The table lists 7 crystals of space group P2_13 with their lattice parameter a and density, calculated with AM05 in SIESTA. The formula alone fixes the mean atomic mass, so this column is not a calculated result.

| crystal | a (Å) | density (g/cm³) | mean atomic mass (u) |
|---|---|---|---|
| RuSi | 4.69 | 8.3 | 64.6 |
| NiBiSe | 6.20 | 9.7 | 115.5 |
| PdBiSe | 6.48 | 9.6 | 131.5 |
| NiSi | 4.46 | 6.5 | 43.4 |
| PtBiSe | 6.49 | 11.7 | 161.0 |
| OsSi | 4.73 | 13.7 | 109.2 |
| CoSi | 4.38 | 6.9 | 43.5 |

Comparing any two crystals, the one with the larger lattice parameter a usually has the higher mean atomic mass too. NiSi and CoSi go against this tendency: NiSi has the larger lattice parameter a (4.46 Å against 4.38 Å), yet its mean atomic mass, 43.4 u, is lower than that of CoSi, 43.5 u. Averaged over the 3 crystals that contain selenium, the lattice parameter a is 6.39 Å. For the remaining crystals the mean is 4.57 Å.